# Density and formation energy for a set of crystals of three elements

The density and formation energy of 14 crystals of three elements were computed with SevenNet-0 in SevenNet 0.13.0. The table collects the results.

| crystal | density (g/cm³) | formation energy (eV/atom) |
|---|---|---|
| Zn4TeSe3 (P-43m) | 5.2 | −0.6502 |
| SiSn2C (R3m) | 5.5 | 0.5626 |
| TaNbO4 (Cmmm) | 7.7 | −2.5581 |
| InAuSb (P4/nmm) | 9.2 | −0.1192 |
| Nb6AlGa (Pm-3) | 7.7 | −0.1940 |
| TaAlSe4 (I4_1md) | 6.1 | −0.6147 |
| ZnAlPb (P4mm) | 7.2 | 0.1522 |
| Cd5Te3Se2 (Cm) | 5.4 | −0.5356 |
| BeCdO2 (P3m1) | 5.6 | −1.5899 |
| Ce2Ni5Cu5 (Amm2) | 8.6 | −0.2559 |
| LaPd2Ge2 (I4/mmm) | 8.3 | −0.8791 |
| VMoN2 (P-6m2) | 7.7 | −0.6004 |
| SrNi2As2 (I4/mmm) | 6.5 | −0.6795 |
| K2NaP (P6_3mc) | 1.7 | −0.2296 |

At 9.2 g/cm³, the density of InAuSb is the highest in the set. The density of K2NaP is the lowest, at 1.7 g/cm³. Across the table, the density does not predict the formation energy in any clear way. The density of SiSn2C (5.5 g/cm³) is close to that of BeCdO2 (5.6 g/cm³). The formation energy, however, is 0.5626 eV/atom for SiSn2C and −1.5899 eV/atom for BeCdO2.